Computed effective electron mass and minimum direct gap for a set of crystals that contain magnesium

In this example, 14 crystals that contain magnesium are compared. Their effective electron mass and minimum direct gap were calculated with TASK, using GPAW. For the relaxation of the crystal structures, which was done before these calculations, r2SCAN had been used.

| crystal | electron mass (mₑ) | minimum direct gap (eV) |
|---|---|---|
| Ba2MgWO6 (Fm-3m) | 1.261 | 3.8 |
| MgWPb2O6 (Fm-3m) | 1.081 | 3.5 |
| MgHgO2 (R-3m) | 0.562 | 3.4 |
| LiMg2InS4 (I-42m) | 0.537 | 4.4 |
| MgSiO3 (Cm) | 0.522 | 3.4 |
| MgGeN2 (R-3m) | 0.444 | 4.4 |
| LiMgSb (P6_3mc) | 0.405 | 3.2 |
| Mg2GeSnO6 (R3) | 0.364 | 4.3 |
| CsMgSb (P4/nmm) | 0.340 | 2.4 |
| RbMgSb (P4/nmm) | 0.331 | 2.7 |
| Mg2InAgS4 (I-42m) | 0.323 | 3.2 |
| MgAg2SnS4 (I-42m) | 0.315 | 1.7 |
| MgCdSeS (Pmm2) | 0.259 | 3.3 |
| MgAg2SnSe4 (I-42m) | 0.202 | 1.1 |

It can be seen that minimum direct gap and effective electron mass mostly rise together: the crystals with a larger minimum direct gap usually have a larger effective electron mass. An exception to this tendency is formed by MgCdSeS and CsMgSb. The minimum direct gap of MgCdSeS is larger (3.3 eV against 2.4 eV), yet its effective electron mass (0.259 mₑ) is smaller than that of CsMgSb (0.340 mₑ). If only the 3 crystals that contain silver are considered, a mean minimum direct gap of 2.0 eV is obtained, compared with 3.5 eV for the remaining crystals.